**Log entry: distance to the site's neighbours and change in volume per atom of point defects in crystals that contain indium**

This entry collects distance to the site's neighbours and change in volume per atom of 10 point defects in crystals that contain indium. We calculated everything with PET-OMat-S, using UPET.

| crystal | crystal structure | defect | mean distance to neighbours (Å) | change in volume (%) |
|---|---|---|---|---|
| In3Sb2As | P3m1 | 8.33% Pb | 2.90 | 1.55 |
| In4CuAg | I422 | 12.5% Mg | 2.93 | 0.74 |
| In2Pt | antifluorite | Sb-doped, cell of 24 atoms | 2.77 | 0.32 |
| In6SbAs4P | R3 | Ge-doped, cell of 24 atoms | 2.65 | 0.18 |
| SrAl2InSb | P3m1 | 25% Sn | 2.78 | 0.12 |
| GaInP2 | R3m | Sn-doped, cell of 28 atoms | 2.53 | 0.11 |
| AlIn5P6 | P-4m2 | Zn-doped, cell of 48 atoms | 2.43 | 0.06 |
| AlInS3 | R3c | Ti-doped, cell of 30 atoms | 2.49 | −1.32 |
| Al4InSb5 | R3m | S-doped, cell of 30 atoms | 2.63 | −1.45 |
| InN | rock salt | 12.5% V | 2.25 | −3.10 |

On the whole, crystals with a larger distance to the site's neighbours also have a larger change in volume per atom, though not every pair follows this. Compare S-doped Al4InSb5 with Zn-doped AlIn5P6: distance to the site's neighbours is 2.63 Å and 2.43 Å, change in volume per atom is −1.45 % and 0.06 %. So S-doped Al4InSb5 has the larger distance to the site's neighbours but the smaller change in volume per atom. Of all crystals in the table, In4CuAg with 12.5% Mg has the largest distance to the site's neighbours (2.93 Å) and InN with 12.5% V the smallest distance to the site's neighbours (2.25 Å).